### Minimum direct gap and mean nearest-neighbour distance for films with (110) faces that contain nitrogen

For this exercise, 8 films with (110) faces that contain nitrogen were calculated with PBEsol in VASP, and the table gives their minimum direct gap and mean nearest-neighbour distance.

```
crystal           crystal structure                     film  minimum direct gap (eV)  mean nearest-neighbour distance (Å)
LiSi2N3(110)                 Cmc2_1                    9.2 Å                      3.9                               1.7427
Si2N2O(110)                       –    9 Å, N at the surface                      3.8                               1.6557
Sc3Al2N5(110)                I4/mmm                    8.7 Å                      0.8                               2.0684
LiZnN(110)             half-Heusler                   10.3 Å                      0.6                               2.0463
Sc2Ga3N5(110)                     –   8 Å, Sc at the surface                      0.6                               2.0680
Y2Al3Ga5N10(110)                  –   10 Å, Y at the surface                      0.5                               2.0430
InN(110)                          –  11 Å, In at the surface                      0.5                               2.1199
Sc2GaInN4(110)               P4/mmm                    9.0 Å                      0.4                               2.1409
```

On the whole, the mean nearest-neighbour distance decreases as the minimum direct gap increases. A case that runs against it is Sc3Al2N5(110), whose minimum direct gap of 0.8 eV exceeds the 0.5 eV of Y2Al3Ga5N10(110), while its mean nearest-neighbour distance of 2.0684 Å is larger than the value for Y2Al3Ga5N10(110), 2.0430 Å. In this set, no crystal has a mean nearest-neighbour distance above that of Sc2GaInN4(110) (2.1409 Å), and none has one below that of Si2N2O(110) (1.6557 Å).